Table of band gap and ionisation energy for films with (0001) faces

Using Quantum ESPRESSO 7.5 and WC, the band gap and ionisation energy were calculated for 8 films with (0001) faces, as listed in the table below. Each crystal structure had first been relaxed with PBE, and these calculations build on that.

\begin{tabular}{lrrrr}
\hline
crystal & crystal structure & film & band gap (eV) & ionisation energy (eV) \\
\hline
HfC(0001) & P6\_3/mmc & 9.3 Å & 0.4 & 4.038 \\
Rh2S3(0001) & – & 8 Å, Rh at the surface & 0.2 & 5.158 \\
In2Rh4S9(0001) & – & 8 Å, In at the surface & 1.0 & 5.339 \\
Si3N4(0001) & P6\_3/m & 7.3 Å & 1.8 & 5.795 \\
Lu2SeO2(0001) & – & 12 Å, Se at the surface & 1.0 & 5.980 \\
Al2Rh4S9(0001) & – & 8 Å, Al at the surface & 0.8 & 6.070 \\
Lu2O3(0001) & – & 12 Å, O at the surface & 3.8 & 6.654 \\
Lu2SO2(0001) & – & 12 Å, S at the surface & 2.2 & 7.225 \\
\hline
\end{tabular}

In general, where the ionisation energy is higher, the band gap is larger too, with some exceptions. Al2Rh4S9(0001) does not fit this tendency. Its ionisation energy is higher than that of Si3N4(0001) (6.070 eV against 5.795 eV), yet its band gap is smaller (0.8 eV against 1.8 eV).